Calculated elastic constant C33, static permittivity, refractive index and mean nearest-neighbour distance are given for 13 crystals that contain zinc. The calculations were done with PBEsol in the unnamed plane-wave code.

\begin{tabular}{lrrrr}
\hline
crystal & C33 (GPa) & static relative permittivity & long-wavelength refractive index & mean nearest-neighbour distance (Å) \\
\hline
ZnCN2 (R-3m) & 413 & 17.0 & 2.241 & 1.46 \\
MgZn3C4N8 (R-3m) & 404 & 15.1 & 2.145 & 1.47 \\
ZnCdC2N4 (R-3m) & 336 & 16.2 & 2.196 & 1.49 \\
ZnSiO3 (R3c) & 386 & 24.3 & 2.016 & 1.82 \\
ZnSnO3 (R-3) & 213 & 14.9 & 2.203 & 2.03 \\
Zn3Be2SeS4 (R3m) & 168 & 8.7 & 2.459 & 2.20 \\
Zn3BeSeS3 (R3m) & 148 & 8.9 & 2.486 & 2.22 \\
Zn4SeS3 (P3m1) & 140 & 9.3 & 2.523 & 2.33 \\
Zn4BeSe5 (I-4) & 96 & 9.8 & 2.665 & 2.33 \\
Zn8Se3S5 (P3m1) & 135 & 9.5 & 2.560 & 2.34 \\
Mg2Zn3SeS4 (R3m) & 114 & 8.4 & 2.344 & 2.36 \\
Mg2ZnCdS4 (P3m1) & 102 & 8.1 & 2.252 & 2.41 \\
Mg2Zn2CdSe5 (I-4m2) & 72 & 9.2 & 2.505 & 2.51 \\
\hline
\end{tabular}

The mean nearest-neighbour distance and the elastic constant C33 tend to move in opposite directions. A larger mean nearest-neighbour distance is mostly found with a lower elastic constant C33. One exception is Mg2Zn3SeS4 compared with Zn4BeSe5: Mg2Zn3SeS4 has the larger mean nearest-neighbour distance of the two (2.36 Å against 2.33 Å), yet its elastic constant C33 is higher (114 GPa against 96 GPa). The elastic constant C33 ranges from 72 GPa for Mg2Zn2CdSe5 to 413 GPa for ZnCN2.